The change in volume per atom, substitution energy and distance to the site's neighbours of 18 point defects in crystals that contain gallium fill the table below. None of these numbers is measured. SevenNet 0.13.0 computes them all with SevenNet-0+D3(BJ).

| crystal | crystal structure | defect | change in volume (%) | substitution energy (eV) | mean distance to neighbours (Å) |
|---|---|---|---|---|---|
| Al4GaSb5 | Imm2 | Cd-doped, cell of 30 atoms | 0.8 | 0.178 | 2.782 |
| Ga2TeSe | P3m1 | Sb-doped, cell of 48 atoms | 1.1 | 1.094 | 2.606 |
| Ga4TeSe3 | P3m1 | Al-doped, cell of 32 atoms | 0.2 | -0.014 | 2.579 |
| Ga4As3P | R3m | Sn-doped, −0.5% biaxial strain in the (0001) plane, cell of 32 atoms | 0.7 | 0.666 | 2.567 |
| Al2Ga3As5 | R3m | Ge-doped, cell of 30 atoms | 0.1 | 0.965 | 2.493 |
| Al2GaSb3 | I-4m2 | Si-doped, cell of 30 atoms | -1.5 | 0.683 | 2.454 |
| GaS | P6_3/mmc | Se-doped, cell of 32 atoms | 0.9 | 0.328 | 2.439 |
| Al4GaP5 | R3m | As-doped, cell of 30 atoms | 0.8 | 0.286 | 2.438 |
| Ga3InSe4 | P3m1 | Si-doped, cell of 32 atoms | -0.8 | 0.411 | 2.407 |
| Ga2InP3 | P3m1 | Zn-doped, cell of 24 atoms | -0.1 | 0.469 | 2.373 |
| Ga6AsP5 | R3 | Al-doped, cell of 24 atoms | 0.0 | -0.416 | 2.353 |
| Sc2GaN3 | P-3m1 | Cd-doped, cell of 24 atoms | 3.4 | 2.248 | 2.306 |
| GaN | wurtzite | Si-doped, cell of 36 atoms | 4.5 | 6.711 | 2.295 |
| Al5GaN6 | P31m | Si-doped, cell of 36 atoms | 5.1 | 7.458 | 2.291 |
| GaInP2 | Cm | Ru-doped, cell of 32 atoms | -0.8 | 0.431 | 2.258 |
| GaAlN2 | P3m1 | P-doped, cell of 36 atoms | 4.1 | 4.435 | 2.242 |
| Sc2GaInN4 | P2_1/m | Ti-doped, cell of 32 atoms | -0.6 | -3.060 | 2.156 |
| Al2GaInO6 | R3 | Si-doped, cell of 40 atoms | -2.4 | -1.949 | 1.864 |

Cd-doped Al4GaSb5 has the largest distance to the site's neighbours in the table, 2.782 Å, while Si-doped Al2GaInO6 has the smallest, 1.864 Å. Knowing the change in volume per atom of a crystal here tells us little about its distance to the site's neighbours.